The table lists the maximum gap near the Fermi level and outward shift of the neighbours of 14 sulfur vacancies, calculated with GFN1-xTB in tblite.

| crystal | crystal structure | defect | max. gap near the Fermi level (eV) | mean outward shift of neighbours (Å) |
|---|---|---|---|---|
| Pt4SeS7 | – | S vacancy (site 3 of 3), sheet, cell of 35 atoms | 0.83 | -0.17 |
| PtS2 | – | S vacancy, sheet, cell of 35 atoms | 0.78 | -0.17 |
| WMo3Se5S3 | P3m1 | S vacancy (site 1 of 3), cell of 35 atoms | 0.68 | -0.15 |
| WMoSe2S2 | P3m1 | S vacancy (site 1 of 4), cell of 35 atoms | 0.50 | -0.12 |
| W3MoSe5S3 | P3m1 | S vacancy (site 2 of 3), cell of 35 atoms | 0.52 | -0.12 |
| MoSeS | – | S vacancy, sheet, cell of 35 atoms | 0.87 | -0.10 |
| MoS2 | P6_3/mmc | S vacancy, +1.5% biaxial strain in the (0001) plane, cell of 23 atoms | 0.63 | -0.09 |
| WMoS4 | P-6m2 | S vacancy (next to 3 Mo), +2.25% biaxial strain in the (0001) plane, cell of 23 atoms | 0.29 | -0.09 |
| W2MoSe2S4 | Cm | S vacancy (site 1 of 4), cell of 26 atoms | 0.89 | -0.08 |
| WS2 | P6_3/mmc | S vacancy, cell of 23 atoms | 0.27 | -0.06 |
| W4SeS7 | Cm | S vacancy (site 3 of 7), cell of 23 atoms | 0.24 | -0.06 |
| WSeS | Pm | S vacancy (site 4 of 4), cell of 23 atoms | 0.29 | -0.06 |
| W2SeS3 | P3m1 | S vacancy (site 3 of 3), cell of 23 atoms | 0.21 | -0.06 |
| W4Se3S5 | Pm | S vacancy (site 2 of 5), cell of 23 atoms | 0.21 | -0.06 |

Averaged over the 10 crystals that contain tungsten, the maximum gap near the Fermi level is 0.41 eV, compared with 0.78 eV for the rest. Crystals with a larger outward shift of the neighbours tend to have a smaller maximum gap near the Fermi level. Compare the S vacancy in W2MoSe2S4 (outward shift of the neighbours -0.08 Å, maximum gap near the Fermi level 0.89 eV) with the S vacancy in WMoSe2S2 (outward shift of the neighbours -0.12 Å, maximum gap near the Fermi level 0.50 eV). The outward shift of the neighbours is larger for the S vacancy in W2MoSe2S4, but the maximum gap near the Fermi level is larger, contrary to the tendency.